Values of band gap and effective hole mass for 7 crystals of space group C2/m follow. They were calculated with optB86b-vdW in VASP 6.6.1. Before these calculations, each structure was relaxed with PBEsol.

| crystal | band gap (eV) | hole mass (mₑ) |
|---|---|---|
| Ba2SiGeF12 | 6.158 | 3.40 |
| Ba2GeSnF12 | 5.356 | 3.14 |
| ScInO3 | 2.972 | 2.77 |
| Sr2ZrSnO6 | 4.020 | 2.15 |
| Mg5Zn2O7 | 2.828 | 1.59 |
| Mg5Cd2O7 | 1.717 | 1.50 |
| InBiO3 | 1.685 | 0.95 |

On the whole, the band gap is larger where the effective hole mass is larger. ScInO3 is an exception: its effective hole mass is larger than that of Sr2ZrSnO6 (2.77 mₑ against 2.15 mₑ), yet its band gap is smaller (2.972 eV against 4.020 eV). Ba2SiGeF12 has the largest effective hole mass (3.40 mₑ), InBiO3 the smallest effective hole mass (0.95 mₑ).